# Calculated density, mean nearest-neighbour distance, formation energy and net spin moment per atom for crystals that contain antimony

This brief covers 7 crystals that contain antimony. For each, it gives density, mean nearest-neighbour distance, formation energy and net spin moment per atom. The values come from PBEsol calculations run in the unnamed plane-wave code.

```
crystal    structure  density (g/cm³)  mean nearest-neighbour distance (Å)  formation energy (eV/atom)  net moment per atom (μB)
VSbO4           Cmmm              5.9                                 1.99                       -1.82                      0.30
MnCoSb6         C2/m              7.5                                 2.52                       -0.09                      0.25
NaFe4Sb12       Im-3              7.6                                 2.57                       -0.12                      0.17
Eu3Sb5O12      I-43m              6.6                                 2.04                       -2.03                      0.90
FeSbTeC       Pmn2_1              7.0                                 2.14                        0.71                      0.00
ZnFeSb2        P-3m1              8.0                                 2.57                        0.00                      0.25
CrSbO3          P4mm              6.4                                 1.97                       -1.46                      0.59
```

The net spin moment per atom and the formation energy tend to move in opposite directions. Crystals with a larger net spin moment per atom mostly have a lower formation energy. The trend fails for ZnFeSb2 and NaFe4Sb12. By net spin moment per atom, ZnFeSb2 is ahead: 0.25 μB against 0.17 μB. By formation energy, the result is higher for ZnFeSb2: 0.00 eV/atom against -0.12 eV/atom. For formation energy, FeSbTeC leads with 0.71 eV/atom. Eu3Sb5O12 comes last with -2.03 eV/atom. The 3 crystals that contain oxygen have a mean formation energy of -1.77 eV/atom. The others average 0.12 eV/atom.